**Crystals that contain indium: Poisson's ratio and elastic constant C12**

For 11 crystals that contain indium, the Poisson's ratio and elastic constant C12 were calculated with PET-OMAD-S in UPET 0.3.1 and collected in the table below.

```
crystal         structure  Poisson's ratio  C12 (GPa)
AlIn2As3            P-3m1            0.319       42.7
AlInPt       half-Heusler            0.387       94.3
AlIn3Sb3P            P3m1            0.298       35.0
In3SbAs2            I-4m2            0.303       23.0
InPt3          Cu3Au type            0.363      175.9
InBSbP                R3m            0.258       39.3
In2HgSe4              I-4            0.257       20.4
InAg6Si            P4/mmm            0.405       95.6
Ga2In2Sb3As           R3m            0.294       29.2
YAl2In2N5           I-4m2            0.345       69.5
InAg3          Cu3Au type            0.396       86.5
```

Crystals with a higher Poisson's ratio tended to have a higher elastic constant C12 as well. Not every crystal followed this tendency. In3SbAs2, with a Poisson's ratio of 0.303, had a higher Poisson's ratio than InBSbP (0.258), yet its elastic constant C12 of 23.0 GPa was lower than the 39.3 GPa of InBSbP. The tendency did not hold for InAg3 and InPt3 either. Of the two, InAg3 had the higher Poisson's ratio (0.396, against 0.363 for InPt3), and yet the elastic constant C12 of InAg3, 86.5 GPa, was lower than the 175.9 GPa of InPt3.